The unnamed code was used to calculate band gap and in-plane Young's modulus at the PBEsol level for 18 single layers that contain oxygen, and the table reports the values obtained.

```
crystal	band gap (eV)	in-plane Young's modulus (N/m)
WO2	1.43	246.3
ZnGa2O4	0.60	182.1
AlHO2	4.35	174.8
Al2H2SO3	1.60	162.1
AlClO	5.89	156.9
AlHSO	3.34	147.7
CrClO	0.64	133.4
CrBrO	0.48	129.7
TiGeO3	1.78	116.4
MgTiO3	3.54	102.9
VBrO	0.00	93.7
PbTiO3	2.87	93.3
FeClO	0.00	82.6
MgH2O2	3.35	66.4
Al2H2S3O	1.84	57.8
MgMnH4O4	0.16	54.2
SbBrO	1.69	51.6
SrSnO2	1.30	33.4
```

Of all entries, WO2 has the highest in-plane Young's modulus, 246.3 N/m, and SrSnO2 the lowest, 33.4 N/m. The values of band gap and in-plane Young's modulus in the table are not related in a clear way. The 3 crystals that contain magnesium have a mean in-plane Young's modulus of 74.5 N/m. The others have a mean of 124.1 N/m.